**A worked example: volume per atom, formation energy and density in crystals of three elements**

We calculated the volume per atom, formation energy and density of 10 crystals of three elements with SevenNet-l3i5, running the calculations in SevenNet. The table gathers the results. Note the difference in origin: the mean atomic mass follows from the formula, not from the calculations.

| crystal | structure | volume per atom (Å³) | mean atomic mass (u) | formation energy (eV/atom) | density (g/cm³) |
|---|---|---|---|---|---|
| SrHfO3 | I4/mcm | 13.919 | 62.82 | -3.392 | 7.494 |
| Al2Cu3Rh3 | R-3m | 13.554 | 69.17 | -0.323 | 8.473 |
| RuPbO4 | Cmmm | 13.004 | 62.04 | -0.856 | 7.923 |
| SiSnC2 | Cm | 13.050 | 42.70 | 0.328 | 5.434 |
| Ce2ZrO6 | P-3m1 | 12.839 | 51.94 | -3.381 | 6.718 |
| Ba3Zr2S7 | I4/mmm | 27.377 | 68.24 | -1.871 | 4.139 |
| SiSn3O8 | P3m1 | 25.935 | 42.68 | -1.559 | 2.733 |
| CaNdMg4 | F-43m | 27.762 | 46.92 | -0.111 | 2.807 |
| Zr3Cu4Si2 | P-62m | 15.642 | 64.89 | -0.533 | 6.889 |
| HgSO4 | F-43m | 26.320 | 49.44 | -0.848 | 3.119 |

- The largest volume per atom belongs to CaNdMg4 (27.762 Å³), the smallest to Ce2ZrO6 (12.839 Å³).
- Sort the rows by volume per atom and the density mostly drops as you go, so a larger volume per atom usually means a lower density.
- The trend breaks for Al2Cu3Rh3 and Ce2ZrO6: Al2Cu3Rh3 has a larger volume per atom (13.554 Å³, against 12.839 Å³ for Ce2ZrO6), but the density of Al2Cu3Rh3 is higher, at 8.473 g/cm³ against 6.718 g/cm³.
- Even with the larger volume per atom, Al2Cu3Rh3 ends up denser than Ce2ZrO6. Its heavier atoms explain this fully, since the mean atomic mass is 69.17 u for Al2Cu3Rh3 and 51.94 u for Ce2ZrO6.
- For RuPbO4, the volume per atom is 13.004 Å³ and the density is 7.923 g/cm³. For SiSnC2, the volume per atom is 13.050 Å³, close to that of RuPbO4, but the density is 5.434 g/cm³.